We start from a table of 11 crystals of space group P6_3/mmc. The columns give the formation energies, which were obtained from PBE calculations run in GPAW. The mean atomic mass needs no calculation of the electronic structure. The formula is enough to give it.

```
crystal  formation energy (eV/atom)  mean atomic mass (u)
BaO                           -2.46                 76.66
BaVSe3                        -1.21                 85.04
SrCuP                         -0.84                 60.71
Zr2VRe3                       -0.38                132.00
YRe2                          -0.20                153.78
LiAg3                         -0.15                 82.64
LiAl3                         -0.08                 21.97
MgCu2Sn                       -0.08                 67.53
NiHI                           0.07                 62.20
Mn3Sn                          0.13                 70.88
ScTl3C3                        1.02                 99.16
```

There is no obvious tendency linking mean atomic mass and formation energy among these crystals. Of all the crystals listed, ScTl3C3 has the highest formation energy, 1.02 eV/atom, while BaO has the lowest, -2.46 eV/atom.